Below are 6 point defects in crystals that contain copper. For each, the defect formation energy, outward shift of the neighbours and maximum shift of a host atom are given. The values come from PBE calculations in VASP 6.6.1.

```
crystal    crystal structure                                               defect  defect formation energy (eV)  mean outward shift of neighbours (Å)  max. shift of a host atom (Å)
AlCu                 WC type                         Cu vacancy, cell of 35 atoms                           0.6                                −0.022                            0.1
Al3Cu                 P4/mmm                  Al-on-Cu antisite, cell of 32 atoms                           0.7                                 0.043                            0.1
Ba2CuTeO2             P4/mmm                         Te vacancy, cell of 23 atoms                           1.3                                 0.002                            0.1
CuAuSn2                   R3           Cu vacancy (site 3 of 3), cell of 23 atoms                           0.3                                −0.074                            0.1
Cu3P                   P-3c1  Cu vacancy (next to 9 Cu and 3 P), cell of 23 atoms                          −0.1                                −0.085                            0.5
CuI              zinc blende                          I vacancy, cell of 31 atoms                           2.2                                 2.389                            2.4
```

The highest defect formation energy belongs to the I vacancy in CuI, at 2.2 eV. The lowest defect formation energy belongs to the Cu vacancy in Cu3P, at −0.1 eV. In most cases a higher defect formation energy goes with a larger outward shift of the neighbours. This is a tendency, not a law. An exception: the Te vacancy in Ba2CuTeO2 has a higher defect formation energy than the Al-on-Cu antisite in Al3Cu (1.3 eV against 0.7 eV). Its outward shift of the neighbours is smaller all the same (0.002 Å against 0.043 Å). All defects carry no charge. Energies are given for exchange of atoms with the pure elements.